Band gaps of crystals that contain oxygen

Listed here are 20 crystals that contain oxygen with their band gaps. The values come from calculations with PBEsol, run in PySCF. Only the formula is needed for the mean atomic mass, which is therefore not a result of the calculations.

```
crystal           structure  band gap (eV)  mean atomic mass (u)
Eu2ZrTiO6            P4/mmm           0.00                 53.90
Gd2SeO2               P-3m1           1.70                 85.09
HfO2               I4_1/amd           4.38                 70.16
NdVO3      cubic perovskite           0.00                 48.64
ZrTiPb2O6              I4mm           2.13                 64.95
Pr2TeO2               P-3m1           0.00                 88.28
FeO               rock salt           0.00                 35.92
TiO               rock salt           0.00                 31.93
CoNiO2               P4/mmm           0.00                 37.41
Li2TiGeO5            P4/nmm           3.56                 23.82
ZrTiPb2O6               R3m           2.52                 64.95
ZrHfO4                P-4m2           4.32                 55.62
RbAlO2                Fd-3m           3.32                 36.11
EuO               rock salt           0.00                 83.98
LiNbO3                  R3c           3.42                 29.57
HfSnO3     cubic perovskite           1.67                 69.04
KLaSn2O6             P4/mmm           1.29                 51.14
CrIrBi2O6              P4mm           0.00                 75.82
CsAlO2                Fd-3m           4.32                 47.97
KHf2BiO6               Pmm2           3.27                 70.11
```

Sorting the table by band gap does not bring the mean atomic masses into any clear order. The 4 crystals that contain hafnium have a mean band gap of 3.41 eV. The others average 1.39 eV.

Whether each of these crystals can actually be made is not shown by such calculations. Some of them exist only on paper.